The table lists the density of states near the Fermi level and volume per atom of 9 crystals of space group P6_3/mmc, calculated with r2SCAN in the unnamed code.

| crystal | DOS within 0.2 eV of the Fermi level (states/eV per atom) | volume per atom (Å³) |
|---|---|---|
| SrIn2 | 0.1 | 29.790 |
| Pt3Sn | 0.5 | 16.346 |
| CaIn2 | 0.1 | 27.027 |
| LaInGe | 0.3 | 26.360 |
| Cu3Pd | 0.3 | 12.378 |
| Co3Si | 0.9 | 10.127 |
| Zr2MoN | 1.0 | 15.964 |
| Mn3Ir | 1.0 | 11.395 |
| TiP | 0.4 | 15.466 |

In most cases, a crystal with a larger volume per atom shows a lower density of states near the Fermi level. Pt3Sn runs against this tendency: its volume per atom is larger than that of Cu3Pd (16.346 Å³ against 12.378 Å³), yet its density of states near the Fermi level is higher (0.5 states/eV per atom against 0.3 states/eV per atom). Of all entries, SrIn2 has the largest volume per atom, at 29.790 Å³, and Co3Si the smallest volume per atom, at 10.127 Å³.